**Calculated mean nearest-neighbour distance and density for crystals that contain selenium**

The following mean nearest-neighbour distance and density of 15 crystals that contain selenium were calculated with UPET 0.3.1 at the PET-OMat-S level. The mean atomic mass is not a calculated result but follows from the formula.

```
crystal       structure  mean nearest-neighbour distance (Å)  mean atomic mass (u)  density (g/cm³)
Li2AlInSeS3          P1                                 2.36                    41            3.048
Li6Sb2Se3S3          P1                                 2.50                    44            3.313
Mg3ZnTe2SeS          Pm                                 2.56                    63            3.681
KCrSe2              R3m                                 2.76                    62            4.299
Cd12TeSe9S2          Cm                                 2.65                    94            5.240
Sr2FeMoSe6        Fm-3m                                 2.68                    80            5.381
Cd3HgSeS3          P3m1                                 2.59                    89            5.424
Ge3PbSe8           Cmmm                                 2.59                    88            5.551
Zn5HgTeSe5         P3m1                                 2.52                    87            5.642
Sn4Se3S          P4/mmm                                 2.97                    93            5.700
InTlCu2Se2S2        P-4                                 2.42                    84            5.759
ZnCd3HgTe4Se       C222                                 2.73                   119            5.879
Ag2HgSiTeSe3         Cm                                 2.49                   101            5.980
NaHfCuSe3          Pnma                                 2.62                    84            6.140
Sn3Pb3SeS5           Cm                                 2.86                   101            6.305
```

Crystals with a higher density mostly have a higher mean atomic mass as well, though not without exception. The tendency does not hold for InTlCu2Se2S2 and Cd12TeSe9S2. With a higher density (5.759 g/cm³ against 5.240 g/cm³), InTlCu2Se2S2 still has a lower mean atomic mass (84 u against 94 u). The lower density of Cd12TeSe9S2 compared with InTlCu2Se2S2 comes from looser packing, not from lighter atoms. The volume per atom is 29.7 Å³ against 24.1 Å³, which outweighs the heavier atoms of Cd12TeSe9S2.